# Crystals that contain sulfur compared by volume per atom and density

The table lists the volume per atom and density of 8 crystals that contain sulfur, calculated with PBE+D4 in VASP. The mean atomic mass is not a calculated result. It follows from the formula.

```
crystal              volume per atom (Å³)  density (g/cm³)  mean atomic mass (u)
TaS2 (CdI2 type)                    19.03             7.13                  81.7
ZrS2 (CdI2 type)                    22.32             3.85                  51.8
HgS (zinc blende)                   26.01             7.43                 116.3
TiS2 (CdI2 type)                    18.46             3.36                  37.3
PbS (rock salt)                     26.15             7.60                 119.6
BiS (CsCl type)                     22.31             8.97                 120.5
Li2S (antifluorite)                 14.97             1.70                  15.3
MoS2 (R3m)                          17.37             5.10                  53.4
```

Where the volume per atom is larger, the density tends to be higher as well. ZrS2 and TaS2 go against it. Although the volume per atom of ZrS2 (22.32 Å³) is larger than that of TaS2 (19.03 Å³), its density (3.85 g/cm³) is lower than the 7.13 g/cm³ of TaS2. Divide the mean atomic mass (u) by the volume per atom (Å³) and multiply by 1.6605. The result is the density in g/cm³. ZrS2 and BiS have nearly the same volume per atom (22.32 Å³ and 22.31 Å³), but their density differs clearly: 3.85 g/cm³ against 8.97 g/cm³.